Minimum optical phonon frequency and lattice parameter a for a set of crystals of space group P-6m2 that contain nitrogen

The minimum optical phonon frequency and lattice parameter a in the following table were computed in SIESTA 5.4.2 with LDA, for 8 crystals of space group P-6m2 that contain nitrogen. I added the mean atomic mass for comparison. It comes from the formula, not from the calculations.

```
crystal  mean atomic mass (u)  min. optical phonon at Γ (cm⁻¹)   a (Å)
TiWN2                   64.93                           231.69  2.8283
HfWN2                   97.59                           136.38  2.9016
B2AsN                   27.64                          −308.99  3.0315
ScBN2                   20.95                          −495.31  3.1721
CuAgN                   61.81                           101.89  3.2336
B2SbN                   39.35                          −358.07  3.3222
SiSnN2                  43.70                          −404.84  3.3974
AgHgN                  107.49                            49.23  3.8499
```

Of all the crystals here, TiWN2 has the highest minimum optical phonon frequency (231.69 cm⁻¹), while ScBN2 has the lowest (−495.31 cm⁻¹). There is a general tendency for the minimum optical phonon frequency and the mean atomic mass to rise together, though not in every case. TiWN2 and AgHgN go against this. The minimum optical phonon frequency of TiWN2 is higher (231.69 cm⁻¹ against 49.23 cm⁻¹), but its mean atomic mass is lower than that of AgHgN (64.93 u against 107.49 u). For the 3 crystals that contain boron, the average minimum optical phonon frequency is −387.46 cm⁻¹. For all the others it is 22.87 cm⁻¹. Where a phonon frequency in the table is negative, read it as imaginary. The structure is then not stable in this form.